Crystals of space group P3m1: effective hole mass and elastic constant C13

The effective hole mass and elastic constant C13 below were calculated for 18 crystals of space group P3m1 with PBE, using VASP.

| crystal | hole mass (mₑ) | C13 (GPa) |
|---|---|---|
| MgZn2Hg3S6 | 0.21 | 38.8 |
| ZnCd3SeS3 | 0.33 | 36.8 |
| AlGaB2N4 | 0.81 | 101.2 |
| MgHgS2 | 0.32 | 36.2 |
| Ga5InAs3P3 | 0.10 | 30.1 |
| Al2InSb3 | 0.09 | 23.3 |
| Pb6TeSe5 | 0.35 | 11.8 |
| Mg3Cd3SeS5 | 0.55 | 37.0 |
| ZnCd2Te2Se | 0.14 | 26.0 |
| Al6Sb2As3P | 0.26 | 29.2 |
| Al2Ga4As3P3 | 0.20 | 29.7 |
| MgCoO2 | 3.78 | 90.2 |
| ScAlGa2N4 | 0.57 | 96.0 |
| GaAlAs2 | 0.14 | 27.6 |
| Cd3SeS2 | 0.31 | 34.5 |
| YAlP2 | 1.31 | 48.0 |
| Mg2ZnCdS4 | 0.59 | 38.9 |
| CaZnCdS3 | 0.68 | 34.6 |

The effective hole mass is largest for MgCoO2, at 3.78 mₑ, and smallest for Al2InSb3, at 0.09 mₑ. By and large, the crystals with the higher elastic constant C13 are also those with the larger effective hole mass. Compare Ga5InAs3P3 with Pb6TeSe5. With 30.1 GPa, Ga5InAs3P3 has the higher elastic constant C13 (against 11.8 GPa), yet its effective hole mass of 0.10 mₑ is smaller than the 0.35 mₑ of Pb6TeSe5.